**Computed values of lattice parameter b and volume per atom for crystals of space group Pbcn**

The following table holds calculated lattice parameter b and volume per atom for 9 crystals of space group Pbcn. The calculations used LDA and were run in CP2K 2026.2.

| crystal | b (Å) | volume per atom (Å³) |
|---|---|---|
| Al2O3 | 4.765 | 8.13 |
| Ga2O3 | 4.994 | 9.31 |
| TiO2 | 5.441 | 9.88 |
| Sc2O3 | 5.259 | 10.83 |
| SnO2 | 5.691 | 11.49 |
| Mo2C | 5.983 | 12.05 |
| In2O3 | 5.502 | 12.17 |
| Y2O3 | 5.677 | 13.42 |
| La2O3 | 6.128 | 16.63 |

In most cases, where the lattice parameter b is larger, the volume per atom is larger too. SnO2 and In2O3 depart from this pattern. The lattice parameter b is larger for SnO2 (5.691 Å) than for In2O3 (5.502 Å), yet the volume per atom of SnO2, at 11.49 Å³, is smaller than the 12.17 Å³ found for In2O3.